### Calculated mean nearest-neighbour distance, surface energy and work function of films with (0001) faces that contain silicon

The mean nearest-neighbour distance, surface energy and work function of 7 films with (0001) faces that contain silicon have been calculated with PBE, using CP2K. The results are collected in the following table.

```
crystal         crystal structure    film  mean nearest-neighbour distance (Å)  surface energy (J/m²)  work function (eV)
MoSi2(0001)                P6_222   8.8 Å                               2.5014                  2.033                 4.2
NbSi2(0001)                P6_422   8.8 Å                               2.5835                  2.295                 4.2
VSi2(0001)                 P6_422  12.6 Å                               2.4845                  2.182                 4.3
TaSiGe(0001)               P3_212   6.6 Å                               2.6258                  2.051                 4.5
WSi2(0001)                 P6_422  11.1 Å                               2.5020                  1.927                 4.5
AlCo2Si2(0001)              P-3m1  13.9 Å                               2.3154                  1.628                 5.0
NiSi2(0001)             CdI2 type  10.6 Å                               2.3987                  1.609                 5.5
```

A tendency is seen for the surface energy to fall as the work function rises: a larger work function mostly goes with a lower surface energy. This tendency is not followed by VSi2(0001) and MoSi2(0001). Although VSi2(0001) has the larger work function (4.3 eV, compared with 4.2 eV for MoSi2(0001)), its surface energy of 2.182 J/m² is higher than the 2.033 J/m² of MoSi2(0001).